We calculated the effective electron mass, maximum zone-centre phonon frequency without LO shift and transverse speed of sound of 19 crystals of three elements with PBE in GPAW. The table gives the values.

```
crystal   structure  electron mass (mₑ)  max. phonon at Γ, no LO shift (cm⁻¹)  transverse speed of sound (km/s)
CuAgBr2         R3m               0.141                                   156                              1.17
Na3AsSe4    P-42_1c               0.494                                   293                              1.40
Cs2HF          R-3m               0.548                                   592                              1.47
MgCdTe2        P3m1               0.114                                   237                              1.66
BaPbF4         R-3m               0.623                                   282                              1.92
K5Br2Cl3       C2/m               0.425                                   147                              1.96
Mg4TeSe3      P-43m               0.210                                   307                              2.12
MgZnSe2      Pmc2_1               0.148                                   281                              2.20
AlGa5As6         Cm               0.025                                   341                              2.89
AlInS3          R3c               0.132                                   351                              3.03
Ga2CS          P3m1               0.147                                   618                              3.36
Al4As3P       P-43m               0.309                                   386                              3.54
Al4As3P        Pmm2               0.312                                   404                              3.54
NbAlC2       P6_3mc               0.511                                   828                              3.79
CaMgH4       P2_1/m               0.788                                  1403                              3.89
AlInO3          R3c               0.274                                   665                              3.99
RuAsP        Pmn2_1               0.760                                   438                              4.08
SiGeO4         Cmmm               0.313                                   862                              5.57
Si5SnC6        P31m               0.397                                   847                              6.30
```

Of the crystals in the table, Si5SnC6 had the highest transverse speed of sound, at 6.30 km/s, and CuAgBr2 the lowest transverse speed of sound, at 1.17 km/s. A higher transverse speed of sound tended to go with a higher maximum zone-centre phonon frequency without LO shift in this set. Against this tendency, MgZnSe2 had a higher transverse speed of sound than Cs2HF (2.20 km/s against 1.47 km/s) but a maximum zone-centre phonon frequency without LO shift that was lower (281 cm⁻¹ against 592 cm⁻¹). Among the crystals in the table, 3 contain carbon. Their mean transverse speed of sound came to 4.48 km/s, while the remaining crystals averaged 2.78 km/s.